# Debye temperature and elastic constant C44 across a set of crystals that contain lithium

The table lists the Debye temperature and elastic constant C44 of 15 crystals that contain lithium, all calculated with PBE in VASP.

```
crystal      structure  elastic Debye temperature (K)  C44 (GPa)
LiCrRu2        Heusler                            422       79.4
Li2PbTeO6           R3                            461       69.1
LiLaTi2O6       P4/mmm                            617       67.7
LiPd3       Cu3Au type                            288       61.2
LiAlO2            R-3m                            897       59.1
Li3LaAsP          P3m1                            402       42.0
LiCl         rock salt                            405       25.0
RbLiSO4           P6_3                            335       21.5
LiAgO           P4/mmm                            344       19.3
LiYS2             R-3m                            357       19.2
Li2PbAsN        P4/mmm                            282       18.9
KLiS          P6_3/mmc                            374       17.5
Li2TlPb        Heusler                            143       16.8
NaLiTe          P4/nmm                            229       14.3
SrLi3GaTe4       P-43m                            161        7.9
```

Crystals with a higher elastic constant C44 tend to have a higher Debye temperature as well, though not in every case. LiPd3 breaks this: its elastic constant C44 is higher than that of KLiS, 61.2 GPa against 17.5 GPa, yet its Debye temperature is lower, 288 K against 374 K. For the 5 crystals that contain oxygen, the mean Debye temperature comes to 531 K. The others average 306 K. LiAlO2 has the highest Debye temperature in the table, 897 K, while Li2TlPb has the lowest, 143 K.

Whether all of these crystals can be made is not something these calculations show. Some exist only on paper so far.